Calculated band gaps for crystals of space group Cm that contain arsenic

The rows hold 9 crystals of space group Cm that contain arsenic. Their band gaps are calculated values, obtained with PBEsol in SIESTA. The mean atomic mass was not computed. It is read off the chemical formula.

| crystal | mean atomic mass (u) | band gap (eV) |
|---|---|---|
| Al3InAs4 | 61.93 | 1.342 |
| AlGaAsP | 50.65 | 1.320 |
| Al4SbAs2P | 51.31 | 0.848 |
| Ga6As5P | 68.66 | 0.599 |
| Ga2In3As2P3 | 72.67 | 0.385 |
| GaIn3As4 | 89.23 | 0.000 |
| HfNbAs4 | 95.18 | 0.000 |
| Ga4SbAs2P | 72.68 | 0.000 |
| In4SbAs2P | 95.23 | 0.000 |

Crystals with a larger band gap tend to have a lower mean atomic mass. Compare Al3InAs4 with AlGaAsP. The band gap is 1.342 eV for Al3InAs4 and 1.320 eV for AlGaAsP. The mean atomic mass is 61.93 u and 50.65 u. So Al3InAs4 has the larger band gap and yet the higher mean atomic mass.